For 8 crystals of space group C2/c, we calculated the formation energy and net spin moment per atom with PBE+U, using VASP 6.6.1, and gathered the results in the table.

| crystal | formation energy (eV/atom) | net moment per atom (μB) |
|---|---|---|
| CoBiO2F2 | -1.943 | 0.00 |
| SrCr2Ga2O7 | -2.370 | 0.50 |
| LiFe3F7 | -2.599 | 0.00 |
| Rb3CrSi2O7 | -2.621 | 0.23 |
| Sr3MnInO6 | -2.643 | 0.36 |
| Rb3Cr2O2F7 | -2.713 | 0.29 |
| KCrCoF6 | -2.855 | 0.00 |
| Li2FeF5 | -2.945 | 0.00 |

In this set, the net spin moment per atom does not follow the formation energy in any obvious way.

Keep in mind that some of these crystals exist only on paper, and calculations like these cannot show whether all of them can be made.